### A table of density of states near the Fermi level and volume per atom for crystals of space group R-3m

Using PBEsol in VASP, we calculated the density of states near the Fermi level and volume per atom of 16 crystals of space group R-3m, and the results are listed below. Mean atomic mass needs no calculation of the crystal. It is fixed by the formula.

| crystal | DOS within 0.2 eV of the Fermi level (states/eV per atom) | volume per atom (Å³) | mean atomic mass (u) |
|---|---|---|---|
| Ce2AsP | 2.2 | 24.287 | 96.53 |
| MnRu3 | 1.8 | 13.459 | 89.54 |
| NaCdO2 | 1.4 | 12.834 | 41.85 |
| Co4SiGe | 1.4 | 12.286 | 56.07 |
| TiAl3Co3Mo | 0.7 | 12.842 | 50.20 |
| Mn2GaCdNi4 | 0.7 | 12.373 | 65.85 |
| TiCdBi2 | 0.7 | 25.134 | 144.56 |
| BaGaAg2 | 0.6 | 25.741 | 105.70 |
| Ga3Pb2S2 | 0.6 | 21.883 | 98.24 |
| TaInO2 | 0.4 | 15.109 | 81.94 |
| NiPdGe4 | 0.4 | 16.546 | 75.94 |
| NbGaO2 | 0.4 | 12.424 | 48.66 |
| Hf2Nb2CN3 | 0.3 | 11.120 | 74.60 |
| Cd6SbAs3 | 0.3 | 26.491 | 102.10 |
| LuZrN2 | 0.2 | 12.314 | 73.55 |
| SnSb2Te2Se2 | 0.2 | 27.723 | 110.77 |

In most cases, the crystals with a higher mean atomic mass also show a larger volume per atom. Counterexample: Hf2Nb2CN3, mean atomic mass 74.60 u, volume per atom 11.120 Å³, against NaCdO2, mean atomic mass 41.85 u, volume per atom 12.834 Å³. The mean atomic mass is higher for Hf2Nb2CN3, the volume per atom smaller. At the top end of the volume per atom range sits SnSb2Te2Se2 with 27.723 Å³, and at the bottom end sits Hf2Nb2CN3 with 11.120 Å³.